Using CP2K 2026.2, LDA calculations were carried out for 9 crystals that contain lanthanum. The table holds their calculated band gap and net spin moment per atom. Structure relaxation had been done earlier with r2SCAN. Unlike the other columns, the mean atomic mass came from the formula rather than from the calculations.

```
crystal               mean atomic mass (u)  band gap (eV)  net moment per atom (μB)
La2TiNiO6 (Fm-3m)                    48.04           0.76                     0.200
LaFeBi2O6 (R3)                       70.87           1.15                     0.500
LaMnBiO (P4/nmm)                    104.71           0.37                     0.000
LaNi5 (P6/mmm)                       72.06           0.00                     0.236
LaCrO3 (R-3c)                        47.78           1.29                     0.000
LaMnSbO (P4/nmm)                     82.90           0.40                     0.000
La2MoO2 (I4/mmm)                     81.15           0.00                     0.019
LaFe2BiO6 (R-3)                      55.56           0.38                     0.997
La2Mn2Se2O3 (I4/mmm)                 65.96           0.53                     0.000
```

Averaged over the 3 crystals that contain bismuth, the net spin moment per atom was 0.499 μB, against 0.076 μB for the rest. Sorting by the net spin moment per atom did not bring the mean atomic mass into any clear order here. With LDA, calculated band gaps typically fall below measured values.